**A comparison of volume per atom and density among crystals of two elements**

Here we give the volume per atom and density for 10 crystals of two elements. These are calculated values, obtained with PBE in the unnamed code. The mean atomic mass column needs no calculation, since it is fixed by the formula of each crystal.

```
crystal  structure  mean atomic mass (u)  volume per atom (Å³)  density (g/cm³)
CoB           Pnma                  34.9                  7.74              7.5
CrN         I4/mmm                  33.0                  8.84              6.2
RuB2          Fddd                  40.9                  8.97              7.6
Fe4Ni         R-3m                  56.4                 11.73              8.0
TiNi        P4/mmm                  53.3                 13.52              6.5
CuPt          R-3m                 129.3                 14.00             15.3
Nb2C         Fd-3m                  65.9                 14.23              7.7
AlPt          P3m1                 111.0                 15.49             11.9
NbW         P4/mmm                 138.4                 17.00             13.5
LuS      rock salt                 103.5                 19.51              8.8
```

The largest volume per atom in the table, 19.51 Å³, is found for LuS. At the other end, CoB has the smallest volume per atom, 7.74 Å³. In this set, a larger volume per atom generally comes with a higher mean atomic mass, although the relation is not strict. The rule does not hold for every pair. Although LuS has the larger volume per atom (19.51 Å³, compared with 14.00 Å³ for CuPt), its mean atomic mass of 103.5 u is lower than the 129.3 u of CuPt. CuPt and Nb2C have nearly the same volume per atom (14.00 Å³ and 14.23 Å³), but their mean atomic mass differs clearly: 129.3 u against 65.9 u.